Listed here are 10 point defects in crystals that contain silicon with their density of states near the Fermi level, outward shift of the neighbours, defect formation energy and maximum shift of a host atom, calculated at the PBEsol level using GPAW 26.7.0.

```json
[
  {"crystal": "WSiC2", "crystal structure": "P6_3mc", "defect": "Si-on-C antisite (4-fold site), cell of 32 atoms", "DOS within 0.4 eV of the Fermi level (states/eV per atom)": 0.389, "mean outward shift of neighbours (Å)": 0.36, "defect formation energy (eV)": 1.132, "max. shift of a host atom (Å)": 0.741},
  {"crystal": "Si3Ge2C", "crystal structure": "Imm2", "defect": "C vacancy, cell of 29 atoms", "DOS within 0.4 eV of the Fermi level (states/eV per atom)": 0.165, "mean outward shift of neighbours (Å)": -0.11, "defect formation energy (eV)": 0.488, "max. shift of a host atom (Å)": 0.578},
  {"crystal": "Si4Ge3Sn", "crystal structure": "P3m1", "defect": "Ge vacancy (next to 4 Si), cell of 31 atoms", "DOS within 0.4 eV of the Fermi level (states/eV per atom)": 0.195, "mean outward shift of neighbours (Å)": -0.18, "defect formation energy (eV)": 3.036, "max. shift of a host atom (Å)": 0.381},
  {"crystal": "SiGe2C", "crystal structure": "Cm", "defect": "C vacancy (site 1 of 2), cell of 31 atoms", "DOS within 0.4 eV of the Fermi level (states/eV per atom)": 0.192, "mean outward shift of neighbours (Å)": -0.14, "defect formation energy (eV)": 0.449, "max. shift of a host atom (Å)": 0.276},
  {"crystal": "Si3GeSnC3", "crystal structure": "P3m1", "defect": "Si vacancy (site 3 of 3), cell of 31 atoms", "DOS within 0.4 eV of the Fermi level (states/eV per atom)": 0.170, "mean outward shift of neighbours (Å)": 0.24, "defect formation energy (eV)": 4.011, "max. shift of a host atom (Å)": 0.254},
  {"crystal": "Si3GeC2", "crystal structure": "C222", "defect": "Ge-on-Si antisite (next to 3 C and 1 Ge), cell of 24 atoms", "DOS within 0.4 eV of the Fermi level (states/eV per atom)": 0.115, "mean outward shift of neighbours (Å)": 0.07, "defect formation energy (eV)": 0.750, "max. shift of a host atom (Å)": 0.085},
  {"crystal": "SiGe", "crystal structure": "Iba2", "defect": "Ge-on-Si antisite, cell of 32 atoms", "DOS within 0.4 eV of the Fermi level (states/eV per atom)": 0.199, "mean outward shift of neighbours (Å)": 0.05, "defect formation energy (eV)": -0.305, "max. shift of a host atom (Å)": 0.069},
  {"crystal": "NbAlSiC", "crystal structure": "R3m", "defect": "Al-on-Si antisite, cell of 28 atoms", "DOS within 0.4 eV of the Fermi level (states/eV per atom)": 0.287, "mean outward shift of neighbours (Å)": -0.01, "defect formation energy (eV)": 0.096, "max. shift of a host atom (Å)": 0.066},
  {"crystal": "Si4Ge3C", "crystal structure": "R3m", "defect": "Ge-on-Si antisite (site 3 of 4), cell of 32 atoms", "DOS within 0.4 eV of the Fermi level (states/eV per atom)": 0.115, "mean outward shift of neighbours (Å)": 0.04, "defect formation energy (eV)": 0.380, "max. shift of a host atom (Å)": 0.060},
  {"crystal": "W2Si3Ge", "crystal structure": "Amm2", "defect": "Si-on-W antisite (next to 2 Ge and 8 Si), cell of 36 atoms", "DOS within 0.4 eV of the Fermi level (states/eV per atom)": 0.243, "mean outward shift of neighbours (Å)": 0.03, "defect formation energy (eV)": 4.382, "max. shift of a host atom (Å)": 0.056}
]
```

At 0.741 Å, the maximum shift of a host atom of the Si-on-C antisite in WSiC2 is the largest in the set. The smallest maximum shift of a host atom belongs to the Si-on-W antisite in W2Si3Ge, with 0.056 Å. Across this set, the defect formation energy gives no reliable indication of the maximum shift of a host atom. The defects are neutral, and their energies refer to atoms exchanged with the pure elements.